For each of 10 crystals with the wurtzite structure, the table gives lattice parameter c, effective hole mass and entropy at 298 K. These are PBEsol results obtained with VASP 6.6.1.

| crystal | c (Å) | hole mass (mₑ) | entropy at 298 K (J/(K·mol of atoms)) |
|---|---|---|---|
| AlSb | 7.1614 | 0.21 | 33.56 |
| ZnTe | 7.0464 | 0.22 | 41.13 |
| GaP | 6.3154 | 0.26 | 26.43 |
| ZnSe | 6.5390 | 0.26 | 36.40 |
| AlAs | 6.5881 | 0.28 | 27.94 |
| CdS | 6.7211 | 0.32 | 36.42 |
| ZnO | 5.2255 | 0.39 | 22.62 |
| AlP | 6.3397 | 0.44 | 21.48 |
| CuI | 6.9030 | 0.44 | 44.51 |
| BeO | 4.3777 | 1.03 | 7.10 |

Lattice parameter c and entropy at 298 K tend to rise together: where lattice parameter c is larger, entropy at 298 K is mostly higher. AlSb and CdS depart from this. The lattice parameter c of AlSb is larger (7.1614 Å against 6.7211 Å), but its entropy at 298 K is lower (33.56 J/(K·mol of atoms) against 36.42 J/(K·mol of atoms)).

The entropy at 298 K of CuI, 44.51 J/(K·mol of atoms), is the highest in the table. That of BeO, 7.10 J/(K·mol of atoms), is the lowest. Entropy at 298 K increases at every step down the group in the series AlP 21.48 J/(K·mol of atoms), AlAs 27.94 J/(K·mol of atoms), AlSb 33.56 J/(K·mol of atoms).